**Point defects in crystals that contain aluminium: distance to the site's neighbours and change in volume per atom from calculation**

Using UPET 0.3.1, the distance to the site's neighbours and change in volume per atom of the 10 point defects in crystals that contain aluminium collected in this table were computed with PET-OMAD-S.

| crystal | crystal structure | defect | mean distance to neighbours (Å) | change in volume (%) |
|---|---|---|---|---|
| GaAlSb2 | P3m1 | 11.1% Zn | 2.605 | -0.324 |
| AlCu3Ag4 | Pmm2 | 12.5% Cd | 2.807 | 1.116 |
| AlGaInN3 | Cm | 8.33% S, +1.5% biaxial strain in the (11-20) plane | 2.393 | 2.714 |
| Al3SbAs2 | Imm2 | Te-doped, cell of 30 atoms | 2.713 | -0.101 |
| Al2In3As3P2 | Cm | 16.7% S | 2.521 | -0.931 |
| LaAlO3 | R-3c | Hf-doped, cell of 40 atoms | 2.583 | -0.264 |
| Al2CS | R3m | 25% P | 1.805 | 0.855 |
| Ca2Al7Cu | Cmm2 | Zn-doped, cell of 30 atoms | 2.580 | -0.654 |
| AlInAsP | Pmm2 | Se-doped, cell of 32 atoms | 2.643 | 0.889 |
| GaAlAs2 | Cm | 25% Se, −0.8% biaxial strain in the (100) plane | 2.537 | 1.461 |

The smallest change in volume per atom is found for Al2In3As3P2 with 16.7% S (-0.931 %), the largest change in volume per atom for AlGaInN3 with 8.33% S (2.714 %). Within this set, the change in volume per atom does not follow the distance to the site's neighbours in any obvious way. The 3 crystals that contain gallium have a mean change in volume per atom of 1.284 %, compared with 0.130 % for the rest. The crystals Al2In3As3P2 with 16.7% S and GaAlAs2 with 25% Se have almost the same distance to the site's neighbours, 2.521 Å and 2.537 Å, but clearly different values of change in volume per atom, -0.931 % and 1.461 %.